## Table of energy above the bulk, layer spacing and band gap: sheets that contain hafnium

For 6 sheets that contain hafnium, energy above the bulk, layer spacing and band gap were calculated with LDA in VASP, and the table gives the results.

| crystal | form | energy above the bulk (J/m²) | layer spacing (Å) | band gap (eV) |
|---|---|---|---|---|
| HfTe2 | 4 layers | 0.33 | 6.5461 | 0.000 |
| HfSe2 | 3 layers | 0.24 | 5.9935 | 0.166 |
| HfTeS | 3 layers | 0.22 | 6.2025 | 0.000 |
| HfSeS | 3 layers | 0.22 | 5.8502 | 0.380 |
| HfSnSeS3 | 2 layers | 0.19 | 5.8175 | 0.000 |
| HfSnSe2S2 | 2 layers | 0.19 | 5.8755 | 0.000 |

Layer spacing ranges from 5.8175 Å for HfSnSeS3 to 6.5461 Å for HfTe2. Layer spacing and energy above the bulk tend to rise together in this table. An exception is HfTeS. Its layer spacing, 6.2025 Å, is larger than that of HfSe2, 5.9935 Å, but its energy above the bulk, 0.22 J/m², is lower than the 0.24 J/m² of HfSe2.